Using VASP with r2SCAN, the defect formation energy, gap between filled and empty levels, maximum shift of a host atom and outward shift of the neighbours were calculated for each of 10 point defects in crystals that contain sulfur, and the table records the results.

\begin{tabular}{lrrrrrr}
\hline
crystal & crystal structure & defect & defect formation energy (eV) & gap between filled and empty levels (eV) & max. shift of a host atom (Å) & mean outward shift of neighbours (Å) \\
\hline
CdZnS2 & P-4m2 & Zn-on-Cd antisite, cell of 32 atoms & -0.3 & 1.9 & 0.16 & -0.16 \\
Pb4Te2SeS & Pmm2 & S-on-Te antisite (site 1 of 2), cell of 32 atoms & -0.3 & 0.7 & 0.31 & -0.14 \\
Hg2SeS & P-4m2 & Se-on-S antisite, cell of 32 atoms & -0.1 & 0.0 & 0.09 & 0.09 \\
AlPS4 & I-4 & Al-on-P antisite, cell of 30 atoms & 0.5 & 0.5 & 0.40 & 0.13 \\
SnS2 & Fd-3m & Sn-on-S antisite, cell of 24 atoms & 1.3 & 0.1 & 0.55 & 0.02 \\
Hg6Te3Se2S & P3m1 & Hg-on-Se antisite (site 2 of 2), cell of 36 atoms & 1.7 & 0.0 & 0.54 & 0.23 \\
Pb2SeS & P4/mmm & Se vacancy, cell of 31 atoms & 2.4 & 0.0 & 0.11 & -0.10 \\
KPt2S3 & R-3m & Pt-on-S antisite, cell of 24 atoms & 2.7 & 1.3 & 0.21 & 0.03 \\
Ga2NiS4 & – & Ga vacancy, sheet, cell of 27 atoms & 4.1 & 0.0 & 0.34 & -0.22 \\
W2MoS6 & – & S-on-Mo antisite, sheet, cell of 36 atoms & 6.5 & 0.6 & 0.10 & 0.06 \\
\hline
\end{tabular}

The gap between filled and empty levels did not follow the maximum shift of a host atom in any clear way here. At one end of the range stood the Sn-on-S antisite in SnS2, with a maximum shift of a host atom of 0.55 Å, the largest maximum shift of a host atom in the table. At the other end stood the Se-on-S antisite in Hg2SeS, with 0.09 Å. We treated the defects as neutral and referred their energies to the pure elements as the source and sink of atoms.